Calculated effective hole mass, lattice parameter b and band gap of crystals of space group Pm that contain selenium

Calculations were carried out with VASP at the rev-vdW-DF2 level for 17 crystals of space group Pm that contain selenium. The effective hole mass, lattice parameter b and band gap obtained are listed below.

```
crystal        hole mass (mₑ)   b (Å)  band gap (eV)
Mo4Te7Se                2.034  3.5046           0.66
Mo4Te4SeS3              1.630  3.3670           0.48
WMo3Te4Se4              1.579  3.4196           0.63
WMo3Te4Se3S             1.534  3.3972           0.76
WMo3Te6Se2              1.390  3.4775           0.72
Mo4Te2Se3S3             1.176  3.3087           0.67
Mo4Se5S3                0.942  3.2510           0.77
W3MoSe3S5               0.819  3.2186           0.90
Zn5Sn3TeSe7             0.769  4.0229           1.24
Ge7SnSe6S2              0.502  3.8861           0.59
Sb3As5Se12              0.432  3.8579           0.40
Ge5Sn3TeSe7             0.358  4.0423           0.54
PtSnSe2S2               0.342  3.7350           0.38
Ge2Sn6Te2Se5S           0.321  4.1539           0.62
Ge8Te2Se3S3             0.308  3.8973           0.36
GeSn3Se4                0.242  4.1211           0.47
Ge4Te3Se                0.144  4.1459           0.33
```

Of all entries, Ge2Sn6Te2Se5S has the largest lattice parameter b and W3MoSe3S5 the smallest, with 4.1539 Å and 3.2186 Å respectively. A tendency is observed for the effective hole mass to be smaller where the lattice parameter b is larger.

A departure from this tendency is seen for Mo4Te7Se and W3MoSe3S5. Although the lattice parameter b of Mo4Te7Se (3.5046 Å) is larger than that of W3MoSe3S5 (3.2186 Å), its effective hole mass is larger, at 2.034 mₑ against 0.819 mₑ. For the 8 entries that contain molybdenum, the lattice parameter b averages 3.3680 Å. The remaining entries average 3.9847 Å. It should be kept in mind that the synthesis of all these crystals is not demonstrated by such calculations, and some are known only on paper.